For 11 crystals that contain aluminium, we calculated the effective hole mass, mean nearest-neighbour distance and effective electron mass with r2SCAN in VASP 6.6.1, and the results are collected in the table below.

```json
[
  {"crystal": "Al2CdTe4 (I-4)", "hole mass (mₑ)": 0.4, "mean nearest-neighbour distance (Å)": 2.6659, "electron mass (mₑ)": 0.211},
  {"crystal": "AlInSbP (P-4m2)", "hole mass (mₑ)": 0.2, "mean nearest-neighbour distance (Å)": 2.5496, "electron mass (mₑ)": 0.097},
  {"crystal": "AlIn7P8 (P-42m)", "hole mass (mₑ)": 0.2, "mean nearest-neighbour distance (Å)": 2.4988, "electron mass (mₑ)": 0.099},
  {"crystal": "AlGeP (P3m1)", "hole mass (mₑ)": 0.2, "mean nearest-neighbour distance (Å)": 2.3775, "electron mass (mₑ)": 0.352},
  {"crystal": "LaLuYAlO6 (R3)", "hole mass (mₑ)": 2.6, "mean nearest-neighbour distance (Å)": 2.0548, "electron mass (mₑ)": 0.633},
  {"crystal": "AlIn3N4 (P3m1)", "hole mass (mₑ)": 0.2, "mean nearest-neighbour distance (Å)": 2.0521, "electron mass (mₑ)": 0.088},
  {"crystal": "BeAl2C2 (P-3m1)", "hole mass (mₑ)": 0.5, "mean nearest-neighbour distance (Å)": 2.0206, "electron mass (mₑ)": 0.364},
  {"crystal": "Sc3Al2GaN6 (Amm2)", "hole mass (mₑ)": 0.4, "mean nearest-neighbour distance (Å)": 1.9743, "electron mass (mₑ)": 0.656},
  {"crystal": "Sc2AlGaO6 (R3)", "hole mass (mₑ)": 1.6, "mean nearest-neighbour distance (Å)": 1.9573, "electron mass (mₑ)": 2.449},
  {"crystal": "Sc3Al3Ga2B4N12 (P3)", "hole mass (mₑ)": 1.2, "mean nearest-neighbour distance (Å)": 1.7289, "electron mass (mₑ)": 0.689},
  {"crystal": "Al3GaB2N6 (P3m1)", "hole mass (mₑ)": 0.8, "mean nearest-neighbour distance (Å)": 1.7249, "electron mass (mₑ)": 0.400}
]
```

The effective electron mass ranges from 0.088 mₑ for AlIn3N4 to 2.449 mₑ for Sc2AlGaO6. There is a clear tendency for the effective hole mass to be larger in crystals whose effective electron mass is larger.

One departure from this trend involves Sc3Al2GaN6 and Al3GaB2N6: although the effective electron mass of Sc3Al2GaN6 is larger (0.656 mₑ versus 0.400 mₑ), its effective hole mass, 0.4 mₑ, is smaller than that of Al3GaB2N6, 0.8 mₑ. Separating the 3 crystals that contain scandium from the rest gives mean effective electron masses of 1.265 mₑ and 0.280 mₑ, respectively.